Computed mean nearest-neighbour distance and elastic constant C33 across crystals that contain aluminium

For this exercise we computed the mean nearest-neighbour distance and elastic constant C33 of 15 crystals that contain aluminium with MACE-MPA-0, using MACE, and collected the results in the following table.

\begin{tabular}{lrr}
\hline
crystal & mean nearest-neighbour distance (Å) & C33 (GPa) \\
\hline
Hf2AlNi2 (P4/mbm) & 2.588 & 211.2 \\
Nb3AlCuMo3 (R3) & 2.585 & 260.7 \\
TiAlNiRh (P4mm) & 2.581 & 247.6 \\
AlCoCuRu (P4mm) & 2.508 & 230.1 \\
Al2Ga3Bi2P3 (R3m) & 2.470 & 110.5 \\
Al3CoNiCu (P3m1) & 2.469 & 309.7 \\
Al4Ga2As5P (P3m1) & 2.458 & 153.8 \\
Al6CoNiRu (P3m1) & 2.447 & 170.7 \\
Al3SbP2 (P3m1) & 2.417 & 143.8 \\
Al4As2PN (R3m) & 2.242 & 199.1 \\
Sr4TaNbAl2O12 (I4/mmm) & 2.106 & 233.8 \\
Ti3AlO6 (R3) & 1.951 & 255.7 \\
ScAlGa2O6 (R-3) & 1.939 & 254.0 \\
VAlC2 (P6\_3mc) & 1.914 & 220.7 \\
AlCuC2O6 (R-3) & 1.467 & 109.3 \\
\hline
\end{tabular}

As for the elastic constant C33, the two ends of the range are marked by Al3CoNiCu with 309.7 GPa and by AlCuC2O6 with 109.3 GPa. For this set of crystals, the elastic constant C33 neither rises nor falls in any recognisable way with the mean nearest-neighbour distance. In mean nearest-neighbour distance, Al2Ga3Bi2P3 and Al3CoNiCu hardly differ (2.470 Å against 2.469 Å). In elastic constant C33, however, they do: 110.5 GPa for Al2Ga3Bi2P3, 309.7 GPa for Al3CoNiCu.